### Density, volume per atom, maximum zone-centre phonon frequency without LO shift and refractive index for a set of crystals that contain tellurium

This table lists the density, volume per atom, maximum zone-centre phonon frequency without LO shift and refractive index of 16 crystals that contain tellurium. All values were calculated with PBEsol in Quantum ESPRESSO.

\begin{tabular}{lrrrrr}
\hline
crystal & structure & density (g/cm³) & volume per atom (Å³) & max. phonon at Γ, no LO shift (cm⁻¹) & long-wavelength refractive index \\
\hline
Rb2Te & antifluorite & 3.309 & 49.94 & 82.80 & 1.9 \\
K2Te & antifluorite & 2.607 & 43.69 & 112.44 & 1.9 \\
Cs2TeI6 & Fm-3m & 4.917 & 43.33 & 164.36 & 2.4 \\
CsKMgTe2 & P-4m2 & 3.699 & 40.54 & 227.45 & 2.2 \\
Ba4Te3Se & Pm-3m & 5.194 & 40.41 & 113.13 & 2.5 \\
CsLiTe & P4/nmm & 4.383 & 33.77 & 311.27 & 2.2 \\
SrCa2Te3 & P-3m1 & 4.656 & 32.73 & 216.00 & 2.6 \\
Mg3Te2Se & P3m1 & 3.654 & 30.83 & 299.63 & 2.3 \\
MgZnTe2 & P-4m2 & 4.687 & 30.54 & 275.60 & 2.7 \\
Rb2TeCl6 & Fm-3m & 3.182 & 29.65 & 289.30 & 1.9 \\
LiAlTe2 & I-42d & 4.076 & 29.45 & 339.06 & 2.5 \\
ZnBeTe2 & P-4m2 & 5.491 & 24.92 & 477.25 & 2.9 \\
LiTeH & Pmc2\_1 & 3.376 & 22.23 & 2037.14 & 2.1 \\
BeTe & zinc blende & 5.147 & 22.04 & 477.02 & 2.8 \\
Be2TeSe & I-42d & 4.822 & 19.34 & 575.19 & 2.6 \\
Ba2CaTeO6 & I4/m & 6.060 & 14.75 & 722.40 & 2.0 \\
\hline
\end{tabular}

Across the table, a higher density tends to go with a higher refractive index. Compare Ba2CaTeO6 with SrCa2Te3. Although Ba2CaTeO6 has the higher density (6.060 g/cm³, against 4.656 g/cm³), its refractive index of 2.0 is lower than the 2.6 of SrCa2Te3. The same happens for Ba4Te3Se and MgZnTe2. Although Ba4Te3Se has a higher density (5.194 g/cm³, against 4.687 g/cm³ for MgZnTe2), its refractive index is lower, at 2.5 compared with 2.7. Averaging the refractive index over the 3 crystals that contain beryllium gives 2.8. The same average over the other crystals gives 2.2.